**Calculated mean nearest-neighbour distance, elastic constant C44, birefringence and shear modulus of crystals that contain bismuth**

Using VASP at the PBEsol level, we obtain the mean nearest-neighbour distance, elastic constant C44, birefringence and shear modulus for 8 crystals that contain bismuth. The table below summarizes them. These calculations leave open whether each of the crystals can actually be made, and some are known only on paper.

```
crystal	mean nearest-neighbour distance (Å)	C44 (GPa)	birefringence, extraordinary less ordinary index	shear modulus (GPa)
ZnSnBi2O6 (R3)	2.09	31.5	-0.10	31.5
ScInBi2O6 (R-3)	2.17	45.6	-0.29	55.9
NbRuBi (half-Heusler)	2.70	46.2	0.00	52.8
TiCoBi (half-Heusler)	2.58	48.4	0.00	59.8
In3BiO6 (R3)	2.16	52.9	-0.09	52.5
NaSn2BiO6 (R3)	2.12	66.0	-0.10	63.7
GaBiTeO6 (P312)	2.00	73.0	0.01	64.6
Sc2AlBiO6 (R3)	2.00	77.1	-0.03	77.1
```

The table shows a general tendency for the elastic constant C44 to rise as the shear modulus rises. ScInBi2O6 and In3BiO6 depart from the trend. With a shear modulus of 55.9 GPa, ScInBi2O6 exceeds In3BiO6 (52.5 GPa), yet the elastic constant C44 of ScInBi2O6, 45.6 GPa, is lower than that of In3BiO6, 52.9 GPa. Sc2AlBiO6 shows the highest elastic constant C44 in the table (77.1 GPa), while ZnSnBi2O6 shows the lowest (31.5 GPa).